This table gives calculated density, mean nearest-neighbour distance and formation energy of 15 crystals that contain titanium. The calculations were done with MACE-MPA-0 in MACE. Mean atomic masses are taken from the formulas, not from the calculations.

| crystal | structure | mean atomic mass (u) | density (g/cm³) | mean nearest-neighbour distance (Å) | formation energy (eV/atom) |
|---|---|---|---|---|---|
| TiMo3N4 | P6_3/mmc | 49 | 8.15 | 2.1641 | -0.67 |
| Ti2NbCo8Cu | Pmm2 | 60 | 8.09 | 2.4682 | -0.17 |
| TiMoGe | I4/mmm | 72 | 7.55 | 2.5868 | -0.46 |
| Ti2SnPbO6 | Fm-3m | 52 | 6.93 | 2.1426 | -2.39 |
| Ti2MoN3 | P-3m1 | 39 | 6.61 | 2.1145 | -1.25 |
| Ti2Ni2SiGe | Pmn2_1 | 52 | 6.34 | 2.4276 | -0.76 |
| SrZrTi2O6 | P4/mmm | 37 | 5.20 | 2.0866 | -2.93 |
| Ti4CN3 | P-3m1 | 31 | 5.14 | 2.1206 | -1.45 |
| LaSc2TiO6 | I-42m | 37 | 5.04 | 2.0861 | -3.24 |
| Sr3ZrTiO7 | I4mm | 43 | 4.92 | 2.1548 | -3.24 |
| TiCo2RuSi8 | Pmm2 | 41 | 4.79 | 2.3254 | -0.35 |
| KTi2BiO6 | C2/m | 44 | 4.34 | 1.9962 | -2.56 |
| SrCaTi2O6 | Pmm2 | 32 | 4.33 | 2.0273 | -3.27 |
| TiSi2 | Cmcm | 35 | 4.02 | 2.4969 | -0.57 |
| Na2TiO3 | C2/c | 24 | 3.44 | 2.0939 | -2.54 |

Crystals with higher mean atomic masses mostly have higher densities as well. The trend does not always hold. KTi2BiO6 has a higher mean atomic mass than SrZrTi2O6 (44 u against 37 u), yet its density is lower: 4.34 g/cm³ compared with 5.20 g/cm³. Volume per atom explains why KTi2BiO6 is less dense than SrZrTi2O6 despite its heavier atoms: 16.838 Å³ for KTi2BiO6 against 11.823 Å³ for SrZrTi2O6. Density equals mean atomic mass over volume per atom, so the volume difference decides the comparison. Crystals that contain molybdenum, 3 in number, average 7.44 g/cm³ in density, compared with 5.21 g/cm³ for the rest. TiMo3N4 and Na2TiO3 mark the two ends of the range in density, with 8.15 g/cm³ and 3.44 g/cm³.